**Computed longitudinal speed of sound, elastic constant C11 and mean nearest-neighbour distance of crystals of three elements**

This table collects longitudinal speed of sound, elastic constant C11 and mean nearest-neighbour distance for 15 crystals of three elements, each calculated with r2SCAN in the unnamed plane-wave code.

```
crystal	structure	longitudinal speed of sound (km/s)	C11 (GPa)	mean nearest-neighbour distance (Å)
ZrNbB4	P6/mmm	9.434	593	2.0369
TiGeO3	cubic perovskite	8.094	340	2.0864
Nb2SiC	P4/mmm	7.395	363	2.4146
Ta3NbC4	I4/mmm	7.100	749	2.2267
Zr2PC	P-3m1	6.739	301	2.4445
Ta2MoN3	P-6	6.370	475	2.0646
MnFeNi6	Fm-3m	6.267	286	2.4965
VRuSi	half-Heusler	6.080	233	2.4610
MnGaCo2	Heusler	6.065	258	2.4581
PtRhRu2	P4mm	5.981	596	2.6563
ThAl8Pd4	I4/mmm	5.917	264	2.6660
Ti3Co4Ag	R-3m	5.759	295	2.4533
MgCdO2	P3m1	5.505	144	2.0226
SnSO	P2_13	4.932	143	2.2904
Hg4TeSe3	P3m1	2.855	64	2.6980
```

Of all entries, Ta3NbC4 has the highest elastic constant C11 (749 GPa) and Hg4TeSe3 the lowest (64 GPa). On the whole, elastic constant C11 follows longitudinal speed of sound: where the longitudinal speed of sound is higher, the elastic constant C11 tends to be higher.

Compare Zr2PC with PtRhRu2. Zr2PC has the higher longitudinal speed of sound, 6.739 km/s against 5.981 km/s, and still its elastic constant C11 of 301 GPa is lower than the 596 GPa of PtRhRu2. The 3 crystals that contain niobium have a mean elastic constant C11 of 568 GPa, the others one of 283 GPa. PtRhRu2 and ThAl8Pd4 match closely in longitudinal speed of sound (5.981 km/s, 5.917 km/s) and still differ clearly in elastic constant C11 (596 GPa, 264 GPa).